The table below lists the calculated electron affinity, mean nearest-neighbour distance and band gap of 12 films with (100) faces that contain arsenic, obtained with PBEsol in the unnamed code.

```json
[
  {"crystal": "Ga3As2P(100)", "crystal structure": "Imm2", "film": "7.9 Å", "electron affinity (eV)": 4.110, "mean nearest-neighbour distance (Å)": 2.3692, "band gap (eV)": 1.0},
  {"crystal": "AlGaAg2As2I2(100)", "crystal structure": "C2", "film": "9.2 Å", "electron affinity (eV)": 4.282, "mean nearest-neighbour distance (Å)": 2.4954, "band gap (eV)": 0.6},
  {"crystal": "KNa2AsO4(100)", "crystal structure": "I-42m", "film": "11.5 Å", "electron affinity (eV)": 2.966, "mean nearest-neighbour distance (Å)": 1.9659, "band gap (eV)": 3.3},
  {"crystal": "In2BAs3(100)", "crystal structure": "Imm2", "film": "3.9 Å", "electron affinity (eV)": 3.854, "mean nearest-neighbour distance (Å)": 2.2062, "band gap (eV)": 1.2},
  {"crystal": "Ga5Sb3As2(100)", "crystal structure": "–", "film": "8 Å, As at the surface", "electron affinity (eV)": 3.987, "mean nearest-neighbour distance (Å)": 2.5180, "band gap (eV)": 0.7},
  {"crystal": "Zn2GeSnAs4(100)", "crystal structure": "I-4", "film": "8.6 Å", "electron affinity (eV)": 4.674, "mean nearest-neighbour distance (Å)": 2.4476, "band gap (eV)": 0.2},
  {"crystal": "Al5As2P3(100)", "crystal structure": "Imm2", "film": "5.9 Å", "electron affinity (eV)": 5.216, "mean nearest-neighbour distance (Å)": 2.3625, "band gap (eV)": 0.3},
  {"crystal": "In3SbAsP(100)", "crystal structure": "Imm2", "film": "4.4 Å", "electron affinity (eV)": 3.807, "mean nearest-neighbour distance (Å)": 2.5751, "band gap (eV)": 1.0},
  {"crystal": "AlIn2Sb2As(100)", "crystal structure": "Imm2", "film": "8.8 Å", "electron affinity (eV)": 3.936, "mean nearest-neighbour distance (Å)": 2.5867, "band gap (eV)": 0.8},
  {"crystal": "Ga2In3As5(100)", "crystal structure": "Imm2", "film": "6.3 Å", "electron affinity (eV)": 4.622, "mean nearest-neighbour distance (Å)": 2.5185, "band gap (eV)": 0.4},
  {"crystal": "PaSbAs(100)", "crystal structure": "–", "film": "9 Å, As at the surface", "electron affinity (eV)": 4.182, "mean nearest-neighbour distance (Å)": 2.8735, "band gap (eV)": 0.2},
  {"crystal": "Al2Ga3Sb4As(100)", "crystal structure": "Imm2", "film": "4.3 Å", "electron affinity (eV)": 4.164, "mean nearest-neighbour distance (Å)": 2.5540, "band gap (eV)": 0.8}
]
```

Electron affinity and band gap tend to move in opposite directions here, a larger electron affinity mostly coming with a smaller band gap. Ga3As2P(100) runs against this trend. Its electron affinity is larger than that of AlIn2Sb2As(100) (4.110 eV against 3.936 eV), yet its band gap is larger (1.0 eV against 0.8 eV).